**Crystals with the cubic perovskite structure: band gap, shear modulus and density**

The band gap, shear modulus and density of 8 crystals with the cubic perovskite structure were calculated with r2SCAN in VASP and are listed below.

| crystal | band gap (eV) | shear modulus (GPa) | density (g/cm³) |
|---|---|---|---|
| KMgF3 | 8.3 | 53.0 | 3.193 |
| CsCaF3 | 8.0 | 31.3 | 4.132 |
| MgAgF3 | 2.6 | 45.6 | 5.289 |
| SnSiO3 | 1.6 | 131.5 | 6.503 |
| CsCdBr3 | 1.4 | 14.3 | 4.723 |
| CaWO3 | 0.0 | 56.0 | 7.328 |
| SrWO3 | 0.0 | 83.6 | 8.348 |
| BaWO3 | 0.0 | 100.0 | 9.228 |

Shear modulus: maximum 131.5 GPa (SnSiO3), minimum 14.3 GPa (CsCdBr3). Crystals with a higher shear modulus mostly have a higher density as well. KMgF3 and CsCdBr3 go against this. KMgF3 has the higher shear modulus (53.0 GPa against 14.3 GPa), yet its density is lower: 3.193 g/cm³ against 4.723 g/cm³. Of the crystals, 4 contain oxygen. Their mean shear modulus is 92.8 GPa, against 36.0 GPa for the others. The shear modulus rises step by step along CaWO3 56.0 GPa, SrWO3 83.6 GPa, BaWO3 100.0 GPa, where one element is replaced by the next in its group.